# Computed band gap and effective electron mass of crystals of space group C2/m that contain oxygen

For 9 crystals of space group C2/m that contain oxygen, the band gap and effective electron mass given below were computed with VASP 6.6.1 at the mBJ level. Structural relaxation preceded the present calculations and was carried out with PBE.

<table>
<tr><th>crystal</th><th>band gap (eV)</th><th>electron mass (mₑ)</th></tr>
<tr><td>Li2CO3</td><td>6.8</td><td>2.20</td></tr>
<tr><td>Al2O3</td><td>6.3</td><td>0.42</td></tr>
<tr><td>MgSiO3</td><td>6.2</td><td>0.44</td></tr>
<tr><td>YGaO3</td><td>4.9</td><td>0.51</td></tr>
<tr><td>In2Si2O7</td><td>4.8</td><td>0.44</td></tr>
<tr><td>SiGeSn2O8</td><td>2.7</td><td>0.28</td></tr>
<tr><td>CdSnO3</td><td>2.1</td><td>0.29</td></tr>
<tr><td>Bi4PIO4</td><td>1.0</td><td>0.23</td></tr>
<tr><td>SiGePb2O8</td><td>0.5</td><td>0.16</td></tr>
</table>

The largest band gap in the table, 6.8 eV, belongs to Li2CO3, and the smallest, 0.5 eV, to SiGePb2O8. In general, the effective electron mass is larger where the band gap is larger, although the relation is not strict. One departure from the trend concerns Al2O3 and YGaO3: the band gap of Al2O3 is larger (6.3 eV versus 4.9 eV), yet its effective electron mass (0.42 mₑ) is smaller than that of YGaO3 (0.51 mₑ).